Calculated distance to the site's neighbours, substitution energy and change in volume per atom of fluorine-doped crystals

We calculated the distance to the site's neighbours, substitution energy and change in volume per atom of 10 fluorine-doped crystals with SevenNet-l3i5, using SevenNet 0.13.0, and the results are collected in the following table.

| crystal | crystal structure | defect | mean distance to neighbours (Å) | substitution energy (eV) | change in volume (%) |
|---|---|---|---|---|---|
| TiNbIr2O8 | Cmmm | F-doped, cell of 24 atoms | 2.1154 | -0.574 | 0.9 |
| Ba2LaNbO6 | C2/m | F-doped, cell of 30 atoms | 2.3593 | -0.756 | 0.7 |
| Zr4Hf3N7 | C2/m | F-doped, cell of 28 atoms | 2.3423 | -0.220 | 0.0 |
| CdO | rock salt | F-doped, cell of 32 atoms | 2.4920 | -1.037 | 0.8 |
| SnSiO4 | Cmmm | F-doped, cell of 24 atoms | 1.9107 | 0.523 | 2.6 |
| Al3GaO6 | R3 | F-doped, cell of 40 atoms | 2.1185 | 0.986 | 0.6 |
| Zr2HfTiO8 | P2 | F-doped, cell of 48 atoms | 2.2614 | -0.646 | 0.7 |
| ZrNbO4 | P-4m2 | F-doped, cell of 24 atoms | 2.1460 | 0.225 | 0.7 |
| Zr4C3N | Pm-3m | F-doped, cell of 32 atoms | 2.4719 | -2.948 | 0.2 |
| SiO2 | P6_322 | F-doped, cell of 36 atoms | 1.7722 | 1.903 | 2.0 |

The highest substitution energy in the table is that of F-doped SiO2, at 1.903 eV, whereas F-doped Zr4C3N, at -2.948 eV, has the lowest. In general, a higher substitution energy is accompanied by a smaller distance to the site's neighbours. An exception is F-doped ZrNbO4: its substitution energy (0.225 eV) is higher than that of F-doped TiNbIr2O8 (-0.574 eV), yet its distance to the site's neighbours (2.1460 Å) is larger than that of F-doped TiNbIr2O8 (2.1154 Å).

The defects considered are in the neutral charge state. Their energies are given for atoms exchanged with the pure elements.